# Elastic constant C44 and elastic constant C12 calculated for crystals that contain calcium

Using MACE 0.3.16, the elastic constant C44 and elastic constant C12 of the 7 crystals that contain calcium collected in this table were computed with MACE-MPA-0+D3(BJ). As for the mean atomic mass, it is fixed by the formula and does not depend on the calculations.

| crystal | C44 (GPa) | C12 (GPa) | mean atomic mass (u) |
|---|---|---|---|
| CaMgPCl (R3m) | 3.58 | 42 | 32.70 |
| CaSO4 (F-43m) | 6.68 | 43 | 22.69 |
| CaMg2As2 (P-3m1) | 42.56 | 44 | 47.71 |
| Ca3GeO (Pm-3m) | 51.02 | 31 | 41.77 |
| CaO (rock salt) | 76.61 | 57 | 28.04 |
| Ca2TiSnO6 (P4/mmm) | 84.83 | 134 | 34.27 |
| BaCaTi2O6 (Fm-3m) | 116.45 | 116 | 36.91 |

With 116.45 GPa, BaCaTi2O6 shows the highest elastic constant C44 in the table, while the lowest elastic constant C44, 3.58 GPa, belongs to CaMgPCl. Crystals with a higher elastic constant C44 tend to have a higher elastic constant C12 as well. Compared with CaSO4, Ca3GeO has a higher elastic constant C44 (51.02 GPa vs. 6.68 GPa) and still a lower elastic constant C12 (31 GPa vs. 43 GPa), contrary to the trend.